Below are 10 crystals that contain silicon. For each, the table gives minimum optical phonon frequency and Poisson's ratio, calculated with PET-OMat-S+D3(BJ) in UPET 0.3.1.

| crystal | structure | min. optical phonon at Γ (cm⁻¹) | Poisson's ratio |
|---|---|---|---|
| WMo2Si6 | C222 | 163.3 | 0.2281 |
| WMoSi4 | P2 | 129.3 | 0.2332 |
| Si3Ge3N8 | C2 | 180.4 | 0.2618 |
| Si5SnN8 | Pm | 101.4 | 0.2841 |
| Zr3Si3N8 | R3 | 105.4 | 0.2891 |
| Hf3Si3P8 | C2 | 36.4 | 0.2953 |
| CdMoSiO6 | P312 | 94.7 | 0.3132 |
| AgSi2P3 | Imm2 | 60.4 | 0.3148 |
| Cu4SiCS6 | C2 | 32.7 | 0.3517 |
| HfSiC2 | P3m1 | 34.4 | 0.3966 |

Look at minimum optical phonon frequency and Poisson's ratio side by side. A higher minimum optical phonon frequency usually comes with a lower Poisson's ratio. Si3Ge3N8 goes against this. Its minimum optical phonon frequency is higher than that of WMo2Si6, 180.4 cm⁻¹ against 163.3 cm⁻¹. Yet its Poisson's ratio is higher: 0.2618 against 0.2281. Of the crystals listed, 3 contain molybdenum. On average their Poisson's ratio is 0.2582, against 0.3133 for the rest.